We calculated the Young's modulus, bulk modulus and effective electron mass of 6 crystals that contain oxygen. The method was PBE+D3, and the program was CP2K 2026.2.

\begin{tabular}{lrrrr}
\hline
crystal & structure & Young's modulus (GPa) & bulk modulus (GPa) & electron mass (mₑ) \\
\hline
Ba2O3 & I4\_1md & 64.5 & 57.1 & 1.43 \\
BaO & rock salt & 96.1 & 71.1 & 0.49 \\
CaO & rock salt & 190.3 & 110.2 & 0.56 \\
TeSO6 & R-3 & 266.1 & 115.3 & 0.48 \\
LuGa3O6 & Cm & 148.9 & 141.4 & 0.26 \\
SiGe2SnO8 & Pmmm & 301.2 & 203.0 & 0.21 \\
\hline
\end{tabular}

The effective electron mass of Ba2O3 is the largest in this set, at 1.43 mₑ. At the other end, SiGe2SnO8 has an effective electron mass of 0.21 mₑ. The effective electron mass generally decreases with increasing bulk modulus. This holds for most, though not necessarily all, of the crystals. An example against the trend is CaO. Its bulk modulus of 110.2 GPa exceeds the 71.1 GPa of BaO. Its effective electron mass of 0.56 mₑ is nonetheless larger than that of BaO, which is 0.49 mₑ.